# Effective electron mass and band gap of crystals that contain bromine

The following 6 crystals that contain bromine were calculated with revPBE in GPAW, and the table reports their effective electron mass and band gap. Before these calculations, all structures were relaxed with PBE. Unlike the other columns, the mean atomic mass is obtained from the formula rather than from the calculations.

```
crystal,mean atomic mass (u),electron mass (mₑ),band gap (eV)
Cs2TlBiBr6 (Fm-3m),115.86,0.255,1.77
Cs2SnI4Br2 (I4/mmm),116.88,0.356,0.50
Cs3TlPb4Br12 (Pm),119.54,0.662,2.89
CsTlPb2Br6 (Pmn2_1),123.11,0.588,2.86
CsTl3Pb4Br12 (Pm),126.68,0.491,2.77
TlPbBr3 (Pnma),130.26,0.420,2.79
```

Among the crystals listed, Cs3TlPb4Br12 has the largest band gap, at 2.89 eV, while Cs2SnI4Br2 has the smallest, at 0.50 eV. Taken as a whole, the entries with a larger band gap also show a larger effective electron mass in most cases. Cs2TlBiBr6 and Cs2SnI4Br2 run counter to this tendency. Cs2TlBiBr6 has the larger band gap of the two, 1.77 eV against 0.50 eV, but a smaller effective electron mass, 0.255 mₑ against 0.356 mₑ.